### Calculated density of states near the Fermi level and work function of films that contain arsenic

The table below gives the density of states near the Fermi level and work function of 9 films that contain arsenic. All values were obtained from PBEsol calculations carried out in VASP. The geometries were taken from earlier relaxations performed with PBE.

| crystal | crystal structure | film | DOS within 0.2 eV of the Fermi level (states/eV per atom) | work function (eV) |
|---|---|---|---|---|
| Ni2AsI(11-20) | P-6m2 | 3.7 Å | 1.04 | 4.691 |
| RbRuMoAs2(100) | I-4m2 | 7.8 Å | 1.03 | 3.838 |
| GaCoCuAs(010) | Pmn2_1 | 5.8 Å | 0.77 | 4.517 |
| NbMnAs2(10-10) | P-3m1 | 12.4 Å | 0.73 | 4.863 |
| LiCoAs(100) | P4/nmm | 9.4 Å | 0.68 | 4.261 |
| CoAuAs2(11-20) | P-3m1 | 7.7 Å | 0.66 | 4.962 |
| AgAs2(001) | Pnnm | 11.3 Å | 0.33 | 4.247 |
| ZnSiAsP(11-20) | R3m | 9.7 Å | 0.24 | 4.920 |
| Mg2Sn2As3(11-20) | R3m | 10.1 Å | 0.16 | 4.249 |

Of the crystals considered, Ni2AsI(11-20) has the highest density of states near the Fermi level, at 1.04 states/eV per atom, whereas Mg2Sn2As3(11-20), at 0.16 states/eV per atom, has the lowest. For the crystals in the table, the work function and the density of states near the Fermi level appear to be unrelated. Although their work functions are nearly equal, at 4.962 eV for CoAuAs2(11-20) and 4.920 eV for ZnSiAsP(11-20), the two crystals differ markedly in density of states near the Fermi level: 0.66 states/eV per atom against 0.24 states/eV per atom.